### Films that contain cobalt compared by density of states near the Fermi level, work function and net spin moment per atom

The following table gives density of states near the Fermi level, work function and net spin moment per atom for each of 11 films that contain cobalt, as calculated at the WC level in GPAW 26.7.0. Before these calculations, all structures were relaxed with PBEsol.

| crystal | crystal structure | film | DOS within 0.2 eV of the Fermi level (states/eV per atom) | work function (eV) | net moment per atom (μB) |
|---|---|---|---|---|---|
| FeCo(100) | Cmmm | 8.3 Å | 1.04 | 3.560 | 2.197 |
| Co3AgPd(001) | – | 8 Å, Ag at the surface | 1.10 | 4.276 | 1.133 |
| AlInCo4Cu2(001) | – | 8 Å, In at the surface | 0.98 | 4.401 | 0.613 |
| Co3Pd2(001) | – | 8 Å, Pd at the surface | 1.16 | 4.495 | 1.246 |
| Co3CuPd(001) | – | 8 Å, Cu at the surface | 1.12 | 4.506 | 1.119 |
| Co3NiPd(001) | – | 8 Å, Ni at the surface | 1.34 | 4.565 | 1.298 |
| Co10B3C2(101) | – | 8 Å, C at the surface | 1.17 | 4.618 | 0.648 |
| AlCo2Cu(001) | – | 8 Å, Al at the surface | 1.03 | 4.800 | 0.575 |
| Co2B(101) | – | 8 Å, B at the surface | 1.19 | 4.803 | 0.666 |
| CoNi2H3(001) | – | 11 Å, Co at the surface | 0.71 | 4.930 | 0.266 |
| TiCoO3(0001) | R-3 | 4.6 Å | 0.39 | 5.429 | 0.600 |

The work function and the net spin moment per atom tend to move in opposite directions: a larger work function usually comes with a smaller net spin moment per atom. An exception is found in Co3NiPd(001) and AlInCo4Cu2(001). The work function is 4.565 eV for Co3NiPd(001) and 4.401 eV for AlInCo4Cu2(001), so Co3NiPd(001) has the larger work function, while its net spin moment per atom, 1.298 μB, is larger than that of AlInCo4Cu2(001), 0.613 μB. The net spin moment per atom ranges from 0.266 μB for CoNi2H3(001) to 2.197 μB for FeCo(100).